### Crystals of space group Cm that contain carbon: calculated density and shear modulus

For 8 crystals of space group Cm that contain carbon, we calculated the density and shear modulus with PET-MAD-S 1.6, using UPET, and the results are collected in the table below. The mean atomic mass is included for reference and is obtained from the formula alone, not from the calculations.

| crystal | density (g/cm³) | mean atomic mass (u) | shear modulus (GPa) |
|---|---|---|---|
| TaW3C2N2 | 15.500 | 98 | 184.5 |
| Ta3W3C5 | 15.421 | 105 | 149.5 |
| Ta4WMoC2N4 | 13.190 | 90 | 147.8 |
| Hf2Nb3CN4 | 10.258 | 70 | 136.7 |
| Si4GeC | 3.265 | 33 | 72.1 |
| HfSnC2 | 8.394 | 80 | 56.7 |
| Si7Ge2Sn3C2 | 4.306 | 52 | 49.9 |
| TaSi3Ge3C | 5.445 | 62 | 25.4 |

The highest shear modulus in the table belongs to TaW3C2N2 (184.5 GPa), and the lowest belongs to TaSi3Ge3C (25.4 GPa). As a rule, though not without exceptions, a higher density goes along with a higher shear modulus in this set. The trend does not hold for TaSi3Ge3C and Si4GeC. Although the density of TaSi3Ge3C, 5.445 g/cm³, is higher than that of Si4GeC, 3.265 g/cm³, its shear modulus is lower, at 25.4 GPa against 72.1 GPa.